This table collects calculated surface energy relative to the bulk and H2, electron affinity, ionisation energy and band gap for 8 films with (100) faces. The calculations used PBEsol and were carried out in GPAW.

| crystal | crystal structure | film | surface energy against bulk and H2 (J/m²) | electron affinity (eV) | ionisation energy (eV) | band gap (eV) |
|---|---|---|---|---|---|---|
| Si5C(100) | I-4m2 | 5.4 Å, H-capped | -0.2 | 3.90 | 4.10 | 0.2 |
| SiGeSn(100) | C2/m | 6.2 Å, H-capped | 0.4 | 3.82 | 4.71 | 0.9 |
| Si2Sn(100) | Imma | 6.1 Å, H-capped | 0.2 | 3.73 | 4.61 | 0.9 |
| Si3Ge2C(100) | I-4m2 | 5.5 Å, H-capped | -0.1 | 3.68 | 4.14 | 0.5 |
| SiGe(100) | Pmma | 9.8 Å, H-capped | 0.3 | 3.51 | 4.50 | 1.0 |
| SiGe2(100) | Imma | 7.9 Å, H-capped | 0.3 | 3.39 | 4.50 | 1.1 |
| Si2Ge3Sn(100) | Pmn2_1 | 6.1 Å, H-capped | 0.3 | 3.34 | 4.71 | 1.4 |
| SiGe5(100) | Imm2 | 6.0 Å, H-capped | 0.3 | 3.28 | 4.60 | 1.3 |

In general, a higher ionisation energy goes with a higher surface energy relative to the bulk and H2 in this table. The tendency does not hold for Si2Sn(100) and SiGe(100). Although Si2Sn(100) has a higher ionisation energy (4.61 eV against 4.50 eV), its surface energy relative to the bulk and H2 is lower (0.2 J/m² against 0.3 J/m²).